**Calculated density, lattice parameter c and mean nearest-neighbour distance of crystals of space group Pnma that contain gallium**

I calculated density, lattice parameter c and mean nearest-neighbour distance for 6 crystals of space group Pnma that contain gallium with PET-MAD-S 1.6, using UPET 0.3.1. The results are collected in the table below.

\begin{tabular}{lrrr}
\hline
crystal & density (g/cm³) & c (Å) & mean nearest-neighbour distance (Å) \\
\hline
GaIr & 14.713 & 6.61 & 2.5126 \\
GaAu & 12.444 & 6.30 & 2.6096 \\
ThGa & 10.097 & 6.03 & 2.8505 \\
LaGaO3 & 7.227 & 5.52 & 2.0655 \\
ZrGa & 6.899 & 5.51 & 2.6801 \\
ScGaO3 & 5.375 & 5.02 & 1.9828 \\
\hline
\end{tabular}

Of all the crystals, GaIr has the highest density, at 14.713 g/cm³, and ScGaO3 has the lowest, at 5.375 g/cm³. If I sort the table by density, it is also sorted by lattice parameter c.